### Results for antimony-doped crystals that contain sulfur: change in volume per atom and distance to the site's neighbours

Below you find the change in volume per atom and distance to the site's neighbours for 8 antimony-doped crystals that contain sulfur. The numbers are calculated values. We used PBE+D3(BJ) in VASP.

```
crystal,crystal structure,defect,change in volume (%),mean distance to neighbours (Å)
ZrSnS4,P3m1,"Sb-doped, cell of 24 atoms",1.9,2.92
GaInSeS,Cm,"Sb-doped, cell of 36 atoms",1.4,2.81
ZrTiSeS3,P3m1,"Sb-doped, cell of 24 atoms",0.4,2.80
WTeS,P-6m2,"Sb-doped, cell of 24 atoms",-0.8,2.78
MoSeS,P-3m1,"Sb-doped, cell of 24 atoms",0.7,2.76
WMo3Se4S4,P3m1,"Sb-doped, cell of 36 atoms",1.9,2.71
Se5S,C2,"Sb-doped, cell of 36 atoms",-0.7,2.61
NbMoS4,P-6m2,"Sb-doped, cell of 24 atoms",4.2,2.57
```

There is no clear link between the change in volume per atom and the distance to the site's neighbours here. The change in volume per atom spans a range from −0.8 % for Sb-doped WTeS to 4.2 % for Sb-doped NbMoS4.